### Data memo: formation energy and volume per atom of crystals that contain strontium

Scope: 15 crystals that contain strontium. Quantities: formation energy and volume per atom. Method: PBEsol, run in VASP. No calculation is needed for the mean atomic mass, which follows from the formula.

| crystal | structure | formation energy (eV/atom) | volume per atom (Å³) | mean atomic mass (u) |
|---|---|---|---|---|
| SrAg4BiP | R3m | −0.2296 | 21.41 | 108 |
| SrHg2As2 | P-3m1 | −0.4447 | 25.48 | 128 |
| BaSrSb6 | P4/mmm | −0.4522 | 28.82 | 119 |
| Sr3Zn6SbAs5 | P31m | −0.6126 | 22.60 | 77 |
| SrCaGe | Pnma | −0.6369 | 29.67 | 67 |
| Sr2AlPd2 | Fdd2 | −0.6424 | 23.93 | 83 |
| SrHfSe3 | P4mm | −1.4431 | 27.83 | 101 |
| SrScCuS3 | Cmcm | −1.6860 | 19.34 | 49 |
| SrCaCd2O4 | P4/mmm | −1.7773 | 14.94 | 52 |
| BaSrTa2N2O4 | I-42m | −2.4381 | 13.36 | 68 |
| BaSrHfPbO6 | Pmmm | −2.6113 | 14.67 | 71 |
| SrCaTa2O6 | I-42m | −2.9470 | 12.62 | 59 |
| SrNbO3 | I4/mcm | −2.9769 | 12.91 | 46 |
| Sr3TiNb2O9 | P-3m1 | −3.0945 | 12.60 | 43 |
| Sr3ZrHf2O9 | P4/mmm | −3.4355 | 13.87 | 57 |

SrCaGe has the largest volume per atom in the table, 29.67 Å³, and Sr3TiNb2O9 the smallest, 12.60 Å³. Sorting by volume per atom shows a tendency: a larger volume per atom is usually paired with a higher formation energy. SrCaGe departs from the tendency relative to SrAg4BiP: a larger volume per atom (29.67 Å³ against 21.41 Å³) with a lower formation energy (−0.6369 eV/atom against −0.2296 eV/atom). The comparison of SrHfSe3 with Sr3Zn6SbAs5 gives another exception. The values of volume per atom are 27.83 Å³ for SrHfSe3 and 22.60 Å³ for Sr3Zn6SbAs5, and those of formation energy are −1.4431 eV/atom and −0.6126 eV/atom. The volume per atom of SrHfSe3 is thus larger, while its formation energy is lower.